Below are calculated band gaps for 8 crystals of two elements. Method: LDA, program: Quantum ESPRESSO. All structures come from an earlier relaxation with r2SCAN. Mean atomic mass comes from the formula alone, not from the calculations.

```
crystal            band gap (eV)  mean atomic mass (u)
Cd3As2 (Pn-3m)             0.000                 97.41
Ti2V (Cmcm)                0.000                 48.89
NbAs2 (C2/m)               0.000                 80.92
ZnO (zinc blende)          0.636                 40.69
SnO2 (P4_2/nmc)            1.036                 50.24
SiC (R3m)                  1.969                 20.05
TiMo (Cmmm)                0.000                 71.91
V2O5 (Pbam)                1.233                 25.98
```

As a rule, though with exceptions, the band gap is smaller where the mean atomic mass is higher. Compare SnO2 and Ti2V: SnO2 has a mean atomic mass of 50.24 u and Ti2V one of 48.89 u, so SnO2 has the higher mean atomic mass. Its band gap is larger, though: 1.036 eV for SnO2, 0.000 eV for Ti2V.